For 10 films that contain beryllium, ionisation energy, band gap and electron affinity were calculated with HSE06, using VASP 6.6.1. The results are tabulated below. Structures were relaxed beforehand with PBEsol.

```json
[
  {"crystal": "BeSnSb2(110)", "crystal structure": "–", "film": "11 Å, Sb at the surface", "ionisation energy (eV)": 4.83, "band gap (eV)": 0.31, "electron affinity (eV)": 4.5},
  {"crystal": "Be5Sn5Sb6As4(110)", "crystal structure": "–", "film": "11 Å, As at the surface", "ionisation energy (eV)": 5.01, "band gap (eV)": 0.47, "electron affinity (eV)": 4.5},
  {"crystal": "Be5Sn5Sb6P4(110)", "crystal structure": "–", "film": "11 Å, P at the surface", "ionisation energy (eV)": 5.08, "band gap (eV)": 0.48, "electron affinity (eV)": 4.6},
  {"crystal": "BeTe(110)", "crystal structure": "zinc blende", "film": "6.0 Å", "ionisation energy (eV)": 5.91, "band gap (eV)": 1.84, "electron affinity (eV)": 4.1},
  {"crystal": "LiBeAs(100)", "crystal structure": "P4/nmm", "film": "14.9 Å", "ionisation energy (eV)": 4.53, "band gap (eV)": 1.88, "electron affinity (eV)": 2.6},
  {"crystal": "Be4CdSe5(100)", "crystal structure": "I-4m2", "film": "7.4 Å", "ionisation energy (eV)": 5.70, "band gap (eV)": 2.46, "electron affinity (eV)": 3.2},
  {"crystal": "BeSe(110)", "crystal structure": "zinc blende", "film": "5.4 Å", "ionisation energy (eV)": 6.70, "band gap (eV)": 2.65, "electron affinity (eV)": 4.0},
  {"crystal": "ZnBe3Cd2Te3Se3(10-10)", "crystal structure": "P31m", "film": "12.2 Å", "ionisation energy (eV)": 5.95, "band gap (eV)": 2.68, "electron affinity (eV)": 3.3},
  {"crystal": "ZnBe3Se2S2(11-20)", "crystal structure": "R3m", "film": "7.2 Å", "ionisation energy (eV)": 6.58, "band gap (eV)": 3.55, "electron affinity (eV)": 3.0},
  {"crystal": "ZnBeS2(11-20)", "crystal structure": "R3m", "film": "9.0 Å", "ionisation energy (eV)": 6.87, "band gap (eV)": 3.70, "electron affinity (eV)": 3.2}
]
```

Be5Sn5Sb6P4(110) has the largest electron affinity, 4.6 eV. LiBeAs(100) has the smallest, 2.6 eV. The table shows band gap falling as electron affinity rises. Crystals with a larger electron affinity mostly have a smaller band gap. Compare ZnBe3Cd2Te3Se3(10-10) and LiBeAs(100): electron affinity is 3.3 eV and 2.6 eV, band gap is 2.68 eV and 1.88 eV. So ZnBe3Cd2Te3Se3(10-10) has the larger electron affinity but the larger band gap. For the 3 crystals that contain tin, the mean electron affinity comes to 4.5 eV. The other crystals give 3.3 eV.